Maximum atomic spin moment and gap between filled and empty levels computed for a set of bismuth-doped crystals

This table collects calculated maximum atomic spin moment and gap between filled and empty levels for 8 bismuth-doped crystals, obtained with PBEsol in GPAW.

| crystal | crystal structure | defect | max. spin moment of an atom (μB) | gap between filled and empty levels (eV) |
|---|---|---|---|---|
| K2Se | I4/mmm | Bi-doped, +1.5% biaxial strain in the (001) plane, cell of 24 atoms | 0.242 | 0.00 |
| V2Pb3O8 | C2 | Bi-doped, cell of 26 atoms | 0.235 | 0.00 |
| SiGe3O8 | C2/m | Bi-doped, cell of 36 atoms | 0.212 | 0.00 |
| Zn3SeS2 | R3 | Bi-doped, cell of 24 atoms | 0.208 | 0.00 |
| ZrHfSi2O8 | I-4m2 | Bi-doped, cell of 36 atoms | 0.187 | 0.48 |
| ZrTiO4 | I-4m2 | Bi-doped, cell of 30 atoms | 0.176 | 0.12 |
| Sr4SnO6 | R-3c | Bi-doped, cell of 44 atoms | 0.163 | 0.17 |
| HfSiO4 | F-43m | Bi-doped, cell of 24 atoms | 0.141 | 0.41 |

Crystals that contain silicon, 3 in number, have a mean gap between filled and empty levels of 0.30 eV, while the rest average 0.06 eV. Most crystals with a larger maximum atomic spin moment show a smaller gap between filled and empty levels. Bi-doped ZrHfSi2O8 and Bi-doped Sr4SnO6 are one exception to this tendency: Bi-doped ZrHfSi2O8 has the larger maximum atomic spin moment (0.187 μB against 0.163 μB), yet its gap between filled and empty levels is larger (0.48 eV against 0.17 eV).